**Films with (11-20) faces, with calculated surface energy and mean nearest-neighbour distance**

For 12 films with (11-20) faces, the surface energy and mean nearest-neighbour distance were calculated with EAM in LAMMPS and collected in the table below.

<table>
<tr><th>crystal</th><th>crystal structure</th><th>film</th><th>surface energy (J/m²)</th><th>mean nearest-neighbour distance (Å)</th></tr>
<tr><td>CoCu(11-20)</td><td>R-3m</td><td>5.0 Å</td><td>1.99</td><td>2.47</td></tr>
<tr><td>CoNiPd(11-20)</td><td>P3m1</td><td>6.6 Å</td><td>1.87</td><td>2.49</td></tr>
<tr><td>AlNiCu2(11-20)</td><td>P3m1</td><td>4.0 Å</td><td>1.64</td><td>2.51</td></tr>
<tr><td>NiPd(11-20)</td><td>R-3m</td><td>9.3 Å</td><td>1.76</td><td>2.56</td></tr>
<tr><td>FePd(11-20)</td><td>R-3m</td><td>8.1 Å</td><td>1.81</td><td>2.58</td></tr>
<tr><td>AlCuAg(11-20)</td><td>R3m</td><td>5.7 Å</td><td>1.27</td><td>2.59</td></tr>
<tr><td>AlCu(11-20)</td><td>WC type</td><td>8.4 Å</td><td>1.45</td><td>2.61</td></tr>
<tr><td>AgPt(11-20)</td><td>WC type</td><td>4.2 Å</td><td>1.98</td><td>2.63</td></tr>
<tr><td>Ru(11-20)</td><td>hcp</td><td>4.1 Å</td><td>3.14</td><td>2.63</td></tr>
<tr><td>Re(11-20)</td><td>hcp</td><td>5.5 Å</td><td>2.93</td><td>2.66</td></tr>
<tr><td>WMo2(11-20)</td><td>P-3m1</td><td>9.0 Å</td><td>2.31</td><td>2.71</td></tr>
<tr><td>AgAu2Pd(11-20)</td><td>P-6m2</td><td>8.7 Å</td><td>1.27</td><td>2.72</td></tr>
</table>

In these data, the mean nearest-neighbour distance did not follow the surface energy in any recognisable way.